This table gives bulk modulus, minimum optical phonon frequency and maximum zone-centre phonon frequency without LO shift for 7 crystals that contain iron, all values calculated with PET-OMat-S in UPET.

```
crystal      structure  bulk modulus (GPa)  min. optical phonon at Γ (cm⁻¹)  max. phonon at Γ, no LO shift (cm⁻¹)
KFeTe2            C2/c                  14                               34                                 247.4
MnFe3Pd2Pt2       Pmmm                 120                               82                                 249.7
Fe5Ni            P-6m2                 131                               94                                 288.2
MnFeCo2           Cmm2                 130                               28                                 292.5
AlFeCoNi          P4mm                 160                              183                                 330.7
Fe7NiB4           Cmm2                 231                               94                                 545.9
Fe2CoPtB4           Pm                 263                              126                                 688.6
```

A higher bulk modulus tends to go with a higher maximum zone-centre phonon frequency without LO shift. Fe5Ni departs from this: its bulk modulus is higher than that of MnFeCo2 (131 GPa against 130 GPa), yet its maximum zone-centre phonon frequency without LO shift is lower (288.2 cm⁻¹ against 292.5 cm⁻¹). KFeTe2 has the lowest maximum zone-centre phonon frequency without LO shift (247.4 cm⁻¹), and Fe2CoPtB4 the highest (688.6 cm⁻¹).